For 14 crystals of space group P4/mmm we calculated the minimum direct gap and density with rev-vdW-DF2, using VASP, and the results are collected in the following table.

| crystal | minimum direct gap (eV) | density (g/cm³) |
|---|---|---|
| TiPbSO2 | 0.237 | 6.879 |
| Pb4SeS3 | 0.282 | 7.652 |
| TaAlPb2O6 | 1.499 | 9.651 |
| HfPbSO2 | 1.520 | 8.606 |
| BaSrTi2O6 | 1.833 | 5.549 |
| Sc2BiIO4 | 2.269 | 5.284 |
| K2CdI2F2 | 2.533 | 3.751 |
| ZnSiF6 | 2.882 | 2.942 |
| LuAl2BiO6 | 3.041 | 8.603 |
| Cs2CdCl2F2 | 3.653 | 4.117 |
| Na2CdCl2F2 | 3.689 | 2.628 |
| Li2MgHgF6 | 3.737 | 3.731 |
| Rb2CdCl2F2 | 3.745 | 3.488 |
| Li2MgZnF6 | 5.557 | 2.943 |

TaAlPb2O6 has the highest density here, 9.651 g/cm³, while Na2CdCl2F2 has the lowest density, 2.628 g/cm³. The density and the minimum direct gap mostly move in opposite directions here. The tendency does not hold everywhere. Compare HfPbSO2 and TiPbSO2: the density is 8.606 g/cm³ for HfPbSO2 and 6.879 g/cm³ for TiPbSO2, while the minimum direct gap is 1.520 eV for HfPbSO2 and 0.237 eV for TiPbSO2, so the minimum direct gap of HfPbSO2 is larger. LuAl2BiO6 and BaSrTi2O6 are another exception: LuAl2BiO6 has the higher density (8.603 g/cm³ against 5.549 g/cm³), yet its minimum direct gap is larger, at 3.041 eV compared with 1.833 eV. Compare ZnSiF6 and Li2MgZnF6. Their densities are close, at 2.942 g/cm³ and 2.943 g/cm³, while the minimum direct gap is 2.882 eV for ZnSiF6 and 5.557 eV for Li2MgZnF6. Among the crystals that contain fluorine, 7 in all, the mean density is 3.371 g/cm³, while the remaining crystals average 7.461 g/cm³. These calculations say nothing about whether every crystal here can be synthesised. Some of them are known only from calculations.